**Point defects in crystals that contain tellurium: calculated distance to the site's neighbours and change in volume per atom**

In what follows, 17 point defects in crystals that contain tellurium are compared by their distance to the site's neighbours and change in volume per atom, all calculated with PET-OMat-S in UPET.

| crystal | crystal structure | defect | mean distance to neighbours (Å) | change in volume (%) |
|---|---|---|---|---|
| LiGa2AgTe4 | I-4 | K-doped, cell of 32 atoms | 3.1901 | 3.6 |
| GeTe | R3m | 12.5% Sb | 2.9815 | 1.7 |
| AlCdBiTe | R3m | P-doped, cell of 28 atoms | 2.4867 | -2.9 |
| MgZnCdTe3 | P3m1 | Ga-doped, cell of 24 atoms | 2.8265 | 1.3 |
| Cd4Te3Se | R3m | 6.25% V | 2.7085 | -0.9 |
| ZrTe | NiAs type | Pb-doped, cell of 36 atoms | 3.0967 | 2.8 |
| CdTe | wurtzite | Ga-doped, cell of 36 atoms | 2.7204 | -0.5 |
| MgZn2Cd3Te6 | P3m1 | As-doped, cell of 36 atoms | 2.5552 | -1.3 |
| CrTe | NiAs type | 16.7% Br | 2.9198 | 1.6 |
| AlCuTe2 | P3m1 | Zn-doped, cell of 36 atoms | 2.6972 | 1.1 |
| Te | P3_121 | Br-doped, cell of 27 atoms | 2.9796 | 0.1 |
| Cd3TeO6 | P2_1/c | 4.17% N | 2.0030 | 0.2 |
| Cd3Te2Se | Imm2 | As-doped, cell of 30 atoms | 2.6063 | -0.1 |
| Mg3Cd3Te5Se | P3m1 | Ga-doped, cell of 36 atoms | 2.7613 | 0.0 |
| NaLiSc2Te4 | P4/mmm | 6.25% Br | 3.0420 | -0.3 |
| Mn3Cd2Te5 | R3m | Cr-doped, cell of 30 atoms | 2.7415 | -0.5 |
| PdTe2 | CdI2 type | 16.7% I | 2.8259 | 2.7 |

As a rule, the distance to the site's neighbours tends to be larger where the change in volume per atom is larger. One exception is Cd3TeO6 with 4.17% N: its change in volume per atom is larger than that of Ga-doped CdTe (0.2 % against -0.5 %), yet its distance to the site's neighbours, 2.0030 Å, is smaller than that of Ga-doped CdTe, 2.7204 Å. Between P-doped AlCdBiTe and K-doped LiGa2AgTe4 lies the full spread in change in volume per atom, from -2.9 % to 3.6 %. Averaged over the 9 crystals that contain cadmium, the change in volume per atom comes to -0.5 %, while the others average 1.7 %.